# Crystals of three elements with their computed formation energy and effective hole mass

Here you will find 16 crystals of three elements with their formation energy and effective hole mass, each value calculated using LDA as implemented in VASP.

| crystal | formation energy (eV/atom) | hole mass (mₑ) |
|---|---|---|
| MgP2O6 (C2/m) | -2.56 | 1.93 |
| TiPbO4 (Cmmm) | -2.27 | 1.71 |
| InAsO4 (Cmcm) | -1.71 | 1.61 |
| Sc2CS (R3m) | -0.89 | 1.05 |
| MnZn6O8 (Fm-3m) | -1.69 | 0.90 |
| GaInS3 (Cm) | -0.65 | 0.88 |
| Li5Br2Cl3 (R-3m) | -1.94 | 0.82 |
| MgSi2O4 (Imma) | -2.63 | 0.66 |
| Mg3ZnS4 (P3m1) | -1.35 | 0.58 |
| InBN2 (R3m) | -0.16 | 0.38 |
| HfRhP (half-Heusler) | -1.06 | 0.33 |
| MgSiAs2 (Pna2_1) | -0.30 | 0.28 |
| GaAl3As4 (Cm) | -0.42 | 0.23 |
| GaIn2P3 (Cc) | -0.27 | 0.15 |
| GaInSe2 (P-3m1) | -0.48 | 0.12 |
| AlGa4As5 (Cm) | -0.35 | 0.11 |

- At 1.93 mₑ, MgP2O6 tops the table in effective hole mass, while AlGa4As5 sits at the bottom with 0.11 mₑ.
- By and large, the formation energy and the effective hole mass move in opposite directions here: where the formation energy is higher, the effective hole mass is usually smaller.
- InBN2 runs against this trend. Its formation energy is higher than that of GaInSe2 (-0.16 eV/atom against -0.48 eV/atom), yet its effective hole mass is larger (0.38 mₑ against 0.12 mₑ).